## Crystals of space group P3m1: band gaps

The table below gives the band gaps of 13 crystals of space group P3m1, which I calculated with PBEsol in FLEUR. The geometries come from a prior relaxation with LDA. The mean atomic mass is not a calculated result but follows directly from the formula.

```
crystal,band gap (eV),mean atomic mass (u)
Mg2TeS,1.52,52.1
GaB2SbAs2,0.16,60.5
InCoCu,0.00,79.1
In3BN4,0.25,51.4
GaAlSb2,0.22,85.1
Al3BN4,4.47,18.5
GeSnPb2C2,0.00,105.0
NbCr2Al2MoC2,0.00,46.4
GaIn2SbAs2,0.00,95.2
TaNbVN3,0.00,61.1
GeSn6C5,0.00,70.4
Mg2ZnCdO4,0.98,36.3
ScInN2,1.54,46.9
```

Crystals with a higher mean atomic mass mostly have a smaller band gap. GaAlSb2 goes against this. Its mean atomic mass is higher than that of NbCr2Al2MoC2 (85.1 u against 46.4 u), yet its band gap is larger (0.22 eV against 0.00 eV). The 4 crystals that contain nitrogen have a mean band gap of 1.56 eV, against 0.32 eV for the others.

PBEsol usually gives band gaps that are smaller than those measured.